In VASP, with r2SCAN, the mean nearest-neighbour distance, density and band gap were calculated for 17 crystals that contain zinc, and the table reports the results. The mean atomic mass is not a calculated result but follows from the formula.

```
crystal,structure,mean nearest-neighbour distance (Å),density (g/cm³),band gap (eV),mean atomic mass (u)
LiZnC12,P6/mmm,1.654,2.149,0.0,15.5
K6ZnS4,P6_3mc,2.819,2.244,2.4,38.9
K6ZnSe4,P6_3mc,2.942,2.878,2.1,56.0
Na2ZnSiO4,Pc,1.834,3.390,3.9,25.4
Zn2SiSnP4,I-4,2.320,4.034,1.5,50.2
Zn2GaAgS4,Ama2,2.315,4.397,0.8,54.6
Zn5PbS6,P3m1,2.371,4.676,0.7,60.5
MgZn3O4,R3m,1.970,4.983,1.6,35.6
Mg2ZnHgTe3S,Pmm2,2.595,5.078,1.0,91.2
ZnTe,P6_3mc,2.646,5.603,1.8,96.5
ZnCd3PbTe4Se,C222,2.743,5.736,0.5,119.9
Ba2Ca2Zn3HgO8,P4/mmm,2.146,5.967,0.0,55.0
ZnHg3Se2S2,Pmm2,2.497,7.101,0.0,111.2
ZnSn3,P6_3/mmc,3.178,7.201,0.0,105.4
ZnHg7Te5Se3,R3m,2.724,7.501,0.0,146.5
ScTaZnPt,P4mm,2.787,11.803,0.0,121.6
ScZnAu6,P4/mmm,2.895,15.351,0.0,161.5
```

Taken over the whole table, a smaller band gap is mostly found together with a higher density. With a density of 5.603 g/cm³, ZnTe exceeds LiZnC12 (2.149 g/cm³) in this respect, yet the band gap of ZnTe, 1.8 eV, is larger than that of LiZnC12, 0.0 eV. Averaged over the 3 crystals that contain oxygen, the band gap comes to 1.8 eV. For the others the mean is 0.8 eV.